# Maximum lasting d-shell moment, Sommerfeld coefficient and quasiparticle mass enhancement for a set of crystals of two elements

Here we collect calculated maximum lasting d-shell moment, Sommerfeld coefficient and quasiparticle mass enhancement for 7 crystals of two elements. The calculations used PBEsol+DMFT and were run in w2dynamics. Before these calculations, the structures were relaxed with a different method, r2SCAN. DMFT describes the paramagnet at 600 K. Unlike the other columns, the mean atomic mass follows from the chemical formula and needs no calculation.

\begin{tabular}{lrrrr}
\hline
crystal & mean atomic mass (u) & max. lasting moment of a d shell (μB) & Sommerfeld coefficient γ (mJ/(K²·mol of atoms)) & mass enhancement \\
\hline
VO2 (Pnma) & 28 & 0.701 & 9.22 & 2.13 \\
VN (WC type) & 32 & 0.037 & 0.26 & 1.23 \\
Ti5S4 (I4/m) & 41 & 0.207 & 2.34 & 1.24 \\
Mn2P (I4/mcm) & 47 & 0.748 & 5.07 & 1.88 \\
Mo3Ge (P6\_3/mmc) & 90 & 0.070 & 1.50 & 1.12 \\
Hf2Co (I4/mcm) & 139 & 0.139 & 2.83 & 1.12 \\
WMo (P4/nmm) & 140 & 0.039 & 1.44 & 1.05 \\
\hline
\end{tabular}

The Sommerfeld coefficient and the maximum lasting d-shell moment tend to go together in this table: a larger Sommerfeld coefficient usually comes with a larger maximum lasting d-shell moment. Compare VO2 with Mn2P. Although VO2 has the larger Sommerfeld coefficient (9.22 mJ/(K²·mol of atoms) versus 5.07 mJ/(K²·mol of atoms)), its maximum lasting d-shell moment of 0.701 μB is smaller than the 0.748 μB of Mn2P. Mn2P has the largest maximum lasting d-shell moment in the table (0.748 μB), and VN the smallest (0.037 μB).